Calculated values of density and lattice parameter a: crystals of space group P6_3/mmc that contain boron

Listed here are 10 crystals of space group P6_3/mmc that contain boron together with their density and lattice parameter a, as calculated in SIESTA 5.4.2 at the PBEsol level. The mean atomic mass given for each crystal follows from its formula alone.

| crystal | density (g/cm³) | a (Å) | mean atomic mass (u) |
|---|---|---|---|
| VB2 | 4.8 | 2.9358 | 24.2 |
| CrB2 | 5.3 | 2.9030 | 24.5 |
| MoB2 | 7.2 | 3.0112 | 39.2 |
| AgBC | 7.1 | 2.7949 | 43.6 |
| Ti2GaB | 5.1 | 3.1314 | 44.1 |
| AgSiB | 5.8 | 3.4510 | 48.9 |
| AgGeB | 7.1 | 3.5386 | 63.8 |
| TaB2 | 11.6 | 3.0400 | 67.5 |
| WB2 | 12.5 | 3.0118 | 68.5 |
| ReB2 | 12.7 | 2.8992 | 69.3 |

Of the crystals listed, ReB2 has the highest density (12.7 g/cm³) and VB2 the lowest (4.8 g/cm³). On the whole, the mean atomic mass tends to be higher where the density is higher. The tendency does not hold for MoB2 and AgSiB. Although MoB2 has a higher density (7.2 g/cm³, against 5.8 g/cm³ for AgSiB), its mean atomic mass of 39.2 u is lower than the 48.9 u of AgSiB. More room per atom, 13.907 Å³ against 9.066 Å³, explains why AgSiB is less dense than MoB2 although its atoms are heavier. Density being mean atomic mass divided by volume per atom, the volume wins out here.